## Density of states near the Fermi level and net spin moment per atom of crystals of three elements

The following table holds calculated values. It gives the density of states near the Fermi level and net spin moment per atom for 8 crystals of three elements. The calculations used PBE in VASP. The structures used here were not relaxed with the same method. Their relaxation had been done with PBEsol. The formula of each crystal gives its mean atomic mass. No calculation is involved in that value.

```
crystal    structure  DOS within 0.2 eV of the Fermi level (states/eV per atom)  mean atomic mass (u)  net moment per atom (μB)
CrReSe6         P4/m                                                      0.664                  89.0                     0.062
Cr4C3N         Pm-3m                                                      0.851                  32.3                     0.679
CoNiCu          C2/m                                                      0.928                  60.4                     0.725
Cr4CN3          Pmmm                                                      0.796                  32.8                     0.853
Co2Ni2Cu        R-3m                                                      1.095                  59.8                     0.877
Co2Ni5Pt      P4/mmm                                                      1.443                  75.8                     0.884
Mn2Ni3Pt3       Pmmm                                                      0.926                 108.9                     1.153
MnCoNi2        F-43m                                                      1.542                  57.8                     1.462
```

The table shows a tendency. The net spin moment per atom mostly grows with the density of states near the Fermi level. Co2Ni2Cu and Mn2Ni3Pt3 go against this tendency. The density of states near the Fermi level of Co2Ni2Cu is higher, at 1.095 states/eV per atom against 0.926 states/eV per atom. Yet its net spin moment per atom is smaller, at 0.877 μB against 1.153 μB.

MnCoNi2 has the highest density of states near the Fermi level in the table, at 1.542 states/eV per atom. CrReSe6 has the lowest, at 0.664 states/eV per atom. Of the crystals in the table, 4 contain cobalt. For these, the density of states near the Fermi level averages 1.252 states/eV per atom. For the rest, it averages 0.809 states/eV per atom.